### Table: volume per atom, formation energy and density for crystals that contain boron

For 10 crystals that contain boron, the volume per atom, formation energy and density given here were obtained from calculations with PBE, performed in VASP. Unlike the other columns, the mean atomic mass needs no calculation. The formula gives it.

| crystal | volume per atom (Å³) | formation energy (eV/atom) | density (g/cm³) | mean atomic mass (u) |
|---|---|---|---|---|
| Sc4BN5 (R-3m) | 10.3 | -1.1804 | 4.194 | 26.1 |
| MgScB4 (Immm) | 9.9 | -0.4796 | 3.153 | 18.8 |
| Ga6BSb4As3 (R3m) | 25.7 | -0.0912 | 5.275 | 81.5 |
| CrB (Cmcm) | 8.3 | -0.5227 | 6.248 | 31.4 |
| LuCo3B2 (P6/mmm) | 10.6 | -0.5421 | 9.708 | 62.2 |
| GaBSb2 (R3m) | 23.9 | 0.2850 | 5.620 | 81.0 |
| In4BSb5 (R3m) | 32.9 | 0.1532 | 5.452 | 107.9 |
| Li6Si2B (P-62m) | 13.2 | 0.0459 | 1.516 | 12.1 |
| GaInBP3 (Cm) | 19.1 | -0.0752 | 4.188 | 48.0 |
| MgFe2B2 (I4/mmm) | 10.0 | -0.1866 | 5.227 | 31.5 |

For In4BSb5 the volume per atom is 32.9 Å³. No crystal in the table goes above that. For CrB it is 8.3 Å³, and none goes below. Now compare mean atomic mass and volume per atom. Crystals with a higher mean atomic mass mostly have a larger volume per atom as well. This is a tendency, not a strict rule. Not every pair follows the trend. For CrB the mean atomic mass is 31.4 u and the volume per atom is 8.3 Å³. For Li6Si2B they are 12.1 u and 13.2 Å³. So CrB has the higher mean atomic mass, but its volume per atom is smaller. Look at the 3 crystals that contain antimony. On average their volume per atom is 27.5 Å³. For all the others it is 11.6 Å³. Keep in mind that PBE tends to overestimate volumes a little. So its densities are slightly too low.